The table lists lattice parameter c and maximum atomic spin moment for 7 crystals of space group Pbam that contain indium. All values were calculated with PBE in VASP 6.6.1.

| crystal | c (Å) | max. spin moment of an atom (μB) |
|---|---|---|
| La2InNi2 | 3.891 | 0.0 |
| Y5In4Co2 | 3.585 | 0.0 |
| Hf3V2In4Ru2 | 3.213 | 0.0 |
| Sc5In4Co2 | 3.351 | 0.0 |
| Sc5In4Ni2 | 3.382 | 0.0 |
| La2Cr2In | 4.818 | 2.7 |
| Sc5Cr2In4 | 3.346 | 2.9 |

Lattice parameter c ranges from 3.213 Å for Hf3V2In4Ru2 up to 4.818 Å for La2Cr2In. Lattice parameter c does not follow maximum atomic spin moment in any clear way here. Split by whether they contain scandium, the crystals differ in mean lattice parameter c: 3.360 Å for those 3, 3.877 Å for the others.